Maximum gap near the Fermi level and distance to the site's neighbours for a set of barium-doped crystals

Listed below are 7 barium-doped crystals with their maximum gap near the Fermi level and distance to the site's neighbours. The values were calculated in VASP at the PBEsol level.

| crystal | crystal structure | defect | max. gap near the Fermi level (eV) | mean distance to neighbours (Å) |
|---|---|---|---|---|
| CsKSI3Br3 | R3m | Ba-doped, cell of 36 atoms | 0.54 | 3.65 |
| K3SbO4 | P2/c | Ba-doped, cell of 32 atoms | 1.68 | 2.67 |
| SrAu2O4 | I4_1/a | Ba-doped, cell of 28 atoms | 1.47 | 2.71 |
| CsRbPtI6 | F-43m | Ba-doped, cell of 36 atoms | 0.30 | 3.81 |
| PbTiO3 | P4mm | Ba-doped, cell of 30 atoms | 1.76 | 2.76 |
| LiTaO3 | R3c | Ba-doped, cell of 40 atoms | 2.50 | 2.44 |
| LaMg2TaO6 | R-3 | Ba-doped, cell of 40 atoms | 4.02 | 2.60 |

No crystal in the table had a distance to the site's neighbours above that of Ba-doped CsRbPtI6, which was 3.81 Å, or below that of Ba-doped LiTaO3, which was 2.44 Å. Crystals with a larger maximum gap near the Fermi level mostly had a smaller distance to the site's neighbours. Ba-doped PbTiO3 and Ba-doped K3SbO4 went against this. With a maximum gap near the Fermi level of 1.76 eV, Ba-doped PbTiO3 exceeded Ba-doped K3SbO4, at 1.68 eV, yet the distance to the site's neighbours of Ba-doped PbTiO3 was 2.76 Å and thus larger than the 2.67 Å of Ba-doped K3SbO4.